## Calculated values of volume per atom, elastic constant C44 and Young's modulus for crystals of space group R-3m that contain copper

This brief records the volume per atom, elastic constant C44 and Young's modulus calculated for 16 crystals of space group R-3m that contain copper. All values came from PET-OMat-S calculations run in UPET 0.3.1.

| crystal | volume per atom (Å³) | C44 (GPa) | Young's modulus (GPa) |
|---|---|---|---|
| Ni2Cu2Ir | 12.179 | 75.55 | 229.53 |
| Cu3Ru | 12.506 | 58.89 | 181.71 |
| CoCu | 11.310 | 57.96 | 185.22 |
| AlNiCu2 | 12.307 | 52.99 | 139.86 |
| FeCuSi4 | 13.567 | 52.40 | 106.38 |
| TaCu | 15.595 | 50.49 | 79.64 |
| CoCu3 | 11.545 | 48.45 | 156.31 |
| Cu6Au | 12.972 | 37.67 | 108.84 |
| Ti3Co4Cu | 12.478 | 36.97 | 121.90 |
| Zn2Cu5 | 12.476 | 36.73 | 105.25 |
| CoCu2Ag | 13.233 | 35.75 | 118.80 |
| AlGaCu | 16.191 | 21.45 | 76.10 |
| CrIn2FeCu4 | 14.649 | 19.74 | 66.72 |
| CuSbS2 | 19.017 | 12.08 | 25.26 |
| CrCuS2 | 18.568 | 7.61 | 60.75 |
| K4CuP2 | 34.016 | 5.91 | 21.66 |

Crystals with a higher elastic constant C44 mostly had a higher Young's modulus as well. Against this, TaCu had a higher elastic constant C44 than CoCu2Ag (50.49 GPa and 35.75 GPa), while its Young's modulus was lower (79.64 GPa and 118.80 GPa).

FeCuSi4 and Ti3Co4Cu formed a further exception. FeCuSi4 had the higher elastic constant C44 (52.40 GPa against 36.97 GPa), yet its Young's modulus was lower (106.38 GPa against 121.90 GPa). Ni2Cu2Ir had the highest elastic constant C44, at 75.55 GPa, and K4CuP2 the lowest, at 5.91 GPa.